The following table collects density of states near the Fermi level and work function for 8 films that contain aluminium. These are calculated values, obtained with PBE using VASP.

```
crystal         crystal structure                     film  DOS within 0.2 eV of the Fermi level (states/eV per atom)  work function (eV)
Al3Cu2(10-10)               P-3m1                   14.4 Å                                                       0.33                4.60
Al4Cu(001)                      –  12 Å, Al at the surface                                                       0.40                4.25
YAlSi(110)                   Cmcm                   11.2 Å                                                       0.46                4.00
Al2Ni3Cu(110)                   –  12 Å, Cu at the surface                                                       0.55                4.76
Al2In3(0001)                    –  14 Å, Al at the surface                                                       0.55                4.15
LaAl3Ag(100)                 I4mm                    6.6 Å                                                       0.56                3.69
AlCo(10-10)                  R-3m                    5.5 Å                                                       0.87                4.22
Ta2Al3Cu3(100)                  –   8 Å, Cu at the surface                                                       0.90                4.27
```

If we compare the density of states near the Fermi level with the work function, no clear pattern appears in this set of crystals. Among the crystals in the table, Ta2Al3Cu3(100) has the highest density of states near the Fermi level (0.90 states/eV per atom), and Al3Cu2(10-10) has the lowest density of states near the Fermi level (0.33 states/eV per atom). Although Al2Ni3Cu(110) and LaAl3Ag(100) differ little in density of states near the Fermi level (0.55 states/eV per atom against 0.56 states/eV per atom), their work functions are clearly apart: 4.76 eV against 3.69 eV.